Computed shear modulus, elastic constant C12 and minimum direct gap across crystals that contain oxygen

The following table gives shear modulus, elastic constant C12 and minimum direct gap for each of 13 crystals that contain oxygen, as calculated at the PBE+U level in the unnamed plane-wave code.

| crystal | shear modulus (GPa) | C12 (GPa) | minimum direct gap (eV) |
|---|---|---|---|
| SiGeO4 (F-43m) | 39.78 | 112.05 | 4.039 |
| Li2ZrWO6 (P4/m) | 81.79 | 101.24 | 2.258 |
| HfGeO4 (F-43m) | 18.19 | 86.00 | 4.459 |
| SnPbO3 (cubic perovskite) | 80.10 | 88.92 | 2.064 |
| SnSiO4 (F-43m) | 21.85 | 97.41 | 2.791 |
| ScGaCu2O4 (P-3m1) | 46.45 | 74.09 | 2.070 |
| HfPbO3 (cubic perovskite) | 84.64 | 86.94 | 2.455 |
| ZrSiO4 (F-43m) | 20.20 | 93.85 | 4.893 |
| La2TiPbO6 (R-3) | 41.87 | 93.31 | 2.365 |
| SrCeO3 (P3m1) | 27.29 | 123.79 | 2.244 |
| La2HfPbO6 (R-3) | 43.83 | 95.93 | 2.781 |
| TiSiO4 (F-43m) | 25.88 | 100.01 | 4.333 |
| La2ZrPbO6 (R-3) | 43.16 | 94.49 | 2.764 |

At the upper end of the elastic constant C12 column stands SrCeO3 with 123.79 GPa. At the lower end stands ScGaCu2O4 with 74.09 GPa. The elastic constant C12 does not follow the shear modulus in any evident way for this set of crystals. The series La2TiPbO6 93.31 GPa, La2ZrPbO6 94.49 GPa, La2HfPbO6 95.93 GPa replaces one element by the next one down the same group, and the elastic constant C12 increases with every step.